# Table of mean nearest-neighbour distance and band gap for crystals of space group P3m1 that contain sulfur

For 13 crystals of space group P3m1 that contain sulfur I computed the mean nearest-neighbour distance and band gap with LDA. The calculations were carried out in GPAW 26.7.0, and the table summarizes the results. Unlike the other columns, the mean atomic mass is not a result of the calculations but is fixed by the formula. Calculations of this kind do not show whether all of these crystals can be made, and some of them exist only on paper.

```
crystal    mean nearest-neighbour distance (Å)  mean atomic mass (u)  band gap (eV)
Mg3ZnS4                                   2.37                 33.32          2.656
Mg4TeSeS2                                 2.49                 45.99          1.377
MgCdS2                                    2.44                 50.21          1.858
Zn3CdS4                                   2.31                 54.60          1.517
GeSeS                                     2.46                 61.22          0.000
W2MoS6                                    2.38                 72.89          0.773
TaMoSe2S2                                 2.45                 83.16          0.000
ReMoSe2S2                                 2.41                 84.04          0.000
CdSn2Se2S                                 2.82                 89.97          0.000
Sn3TeSeS                                  2.93                 99.13          0.000
W2TeSe2S                                  2.50                114.21          0.745
CdHgTeS                                   2.57                118.16          0.000
Pb3TeSeS                                  2.99                143.37          0.196
```

- The calculated mean nearest-neighbour distance is smallest for Zn3CdS4, with 2.31 Å, and largest for Pb3TeSeS, with 2.99 Å.
- The mean nearest-neighbour distance and the mean atomic mass broadly go together in this table. A larger mean nearest-neighbour distance usually comes with a higher mean atomic mass.
- An exception is Mg4TeSeS2: its mean nearest-neighbour distance of 2.49 Å is larger than that of W2MoS6 (2.38 Å), but its mean atomic mass is lower, 45.99 u compared with 72.89 u.
- I also find the opposite behaviour for GeSeS and ReMoSe2S2, where the larger mean nearest-neighbour distance belongs to GeSeS (2.46 Å, compared with 2.41 Å for ReMoSe2S2) but the mean atomic mass of GeSeS, 61.22 u, is lower than the 84.04 u obtained for ReMoSe2S2.
- With mean nearest-neighbour distances of 2.49 Å and 2.50 Å, Mg4TeSeS2 and W2TeSe2S are almost alike in this respect. Their mean atomic masses, however, are distinctly different: 45.99 u and 114.21 u.